The following data cover 10 crystals that contain cobalt. Their elastic constant C12, longitudinal speed of sound and mean nearest-neighbour distance were calculated with MACE-MPA-0, using MACE 0.3.16.

```
crystal      structure  C12 (GPa)  longitudinal speed of sound (km/s)  mean nearest-neighbour distance (Å)
TiFe2Co2Ni7      P-4m2        145                                6.34                                 2.49
NbCo6Mo         P4/mmm        169                                6.03                                 2.55
VCoN2             R-3m        204                                5.98                                 2.02
Co2NiRu           P3m1        167                                5.96                                 2.49
Fe5Co4Pt        P4/mmm        142                                5.70                                 2.49
Ta2Co7Mo4          R3m        159                                5.44                                 2.49
TaCoSi2Ge2         R3m        113                                5.25                                 2.38
Nb3Co2Cu        P4/mmm        131                                5.05                                 2.69
Ta2CoW         Heusler        190                                4.76                                 2.73
CoWGe           P3_112        240                                4.57                                 2.54
```

At 240 GPa, the elastic constant C12 of CoWGe is the highest in the table. The elastic constant C12 of TaCoSi2Ge2, at 113 GPa, is the lowest. Within this set of crystals, the mean nearest-neighbour distance cannot be read off from the elastic constant C12.